Crystals of space group C2 that contain silicon, computed density and mean nearest-neighbour distance

The table below lists the density and mean nearest-neighbour distance of 13 crystals of space group C2 that contain silicon, calculated with PET-OMAD-S in UPET. The mean atomic mass is not a product of the calculations. It is fixed by the chemical formula. It should be recorded that these results do not show which of the crystals can actually be prepared. Some are known only from calculation.

| crystal | density (g/cm³) | mean nearest-neighbour distance (Å) | mean atomic mass (u) |
|---|---|---|---|
| ScTaAl2Si2 | 5.82 | 2.680 | 56.0 |
| HfSi3Ge2N8 | 5.66 | 1.769 | 37.1 |
| SiSe2 | 3.38 | 2.291 | 62.0 |
| Zn2Si2As3P | 4.45 | 2.325 | 55.3 |
| Si3GeO8 | 2.68 | 1.634 | 23.7 |
| ZrHfTi2Si4Ge4 | 6.75 | 2.629 | 64.0 |
| ScTaAlGaSi2 | 6.56 | 2.654 | 63.1 |
| NbNiSi2Ge2 | 6.75 | 2.587 | 58.8 |
| Ti2WSi2Ge4 | 7.88 | 2.576 | 69.6 |
| WSi3O8 | 3.36 | 1.644 | 33.0 |
| Si2GeSn3N8 | 5.70 | 1.811 | 42.6 |
| ZnHgSiSe2S2 | 5.41 | 2.284 | 73.7 |
| TiNbSi3Ge | 5.68 | 2.559 | 49.6 |

Of the crystals in the table, ScTaAl2Si2 has the largest mean nearest-neighbour distance (2.680 Å) and Si3GeO8 the smallest (1.634 Å). On the whole, the mean nearest-neighbour distance is larger where the density is higher, though the tendency is not strict. Comparing Ti2WSi2Ge4 with ScTaAl2Si2 gives a counterexample. The density is higher for Ti2WSi2Ge4 (7.88 g/cm³ against 5.82 g/cm³), while the mean nearest-neighbour distance is smaller (2.576 Å against 2.680 Å). For SiSe2 and WSi3O8 the density is 3.38 g/cm³ and 3.36 g/cm³, nearly equal, whereas the mean nearest-neighbour distance is clearly different, 2.291 Å and 1.644 Å.